For 9 films with (10-11) faces, the table gives the work function and density of states near the Fermi level calculated with r2SCAN in the unnamed plane-wave code. Structures used here come from an earlier relaxation with PBE.

| crystal | crystal structure | film | work function (eV) | DOS within 0.2 eV of the Fermi level (states/eV per atom) |
|---|---|---|---|---|
| Zr(10-11) | hcp | 14.8 Å | 3.84 | 1.21 |
| Sn4As3(10-11) | R-3m | 7.2 Å | 4.46 | 0.27 |
| FeCu4(10-11) | R-3m | 8.8 Å | 4.47 | 0.45 |
| Ni4Pd(10-11) | R-3m | 4.5 Å | 4.81 | 0.85 |
| ZrCo6Ge6(10-11) | P6/mmm | 11.5 Å | 4.88 | 0.60 |
| TiCo6Ge6(10-11) | P6/mmm | 7.6 Å | 4.94 | 0.71 |
| Pt3Te4(10-11) | R-3m | 10.4 Å | 4.98 | 0.49 |
| Co6MoSi6(10-11) | P6/mmm | 7.3 Å | 5.01 | 0.69 |
| CuAu4(10-11) | R-3m | 5.0 Å | 5.15 | 0.31 |

No clear relation between density of states near the Fermi level and work function can be seen in this table. The largest work function in the table belongs to CuAu4(10-11) (5.15 eV), the smallest to Zr(10-11) (3.84 eV).